The elastic constant C11, volume per atom and elastic constant C12 of crystals that contain silver

The table below lists the calculated elastic constant C11, volume per atom and elastic constant C12 of 9 crystals that contain silver. All values were obtained with vdW-DF-C09 in SIESTA.

| crystal | structure | C11 (GPa) | volume per atom (Å³) | C12 (GPa) |
|---|---|---|---|---|
| In3AgSb2Te2 | P-4m2 | 67.3 | 34.65 | 25.8 |
| AgBr | rock salt | 101.9 | 22.88 | 36.6 |
| LiMg2Ag | Heusler | 67.1 | 18.07 | 40.5 |
| In4CuAg | I422 | 109.7 | 20.79 | 49.9 |
| Ag2PbS2 | P-3m1 | 99.8 | 21.54 | 63.7 |
| MgScAg2 | Heusler | 112.8 | 18.45 | 74.3 |
| MgCdAg2 | Heusler | 96.7 | 18.03 | 80.6 |
| AgAu | P4/mmm | 210.1 | 17.06 | 87.1 |
| Ag2O | Pn-3m | 84.8 | 17.70 | 88.0 |

- Of all the entries, In3AgSb2Te2 shows the largest volume per atom and AgAu the smallest: 34.65 Å³ against 17.06 Å³.
- Crystals with a higher elastic constant C12 tend, on the whole, to have a smaller volume per atom.
- One departure from the rule concerns Ag2PbS2 and LiMg2Ag. Although Ag2PbS2 has the higher elastic constant C12 (63.7 GPa, compared with 40.5 GPa), its volume per atom of 21.54 Å³ is larger than the 18.07 Å³ of LiMg2Ag.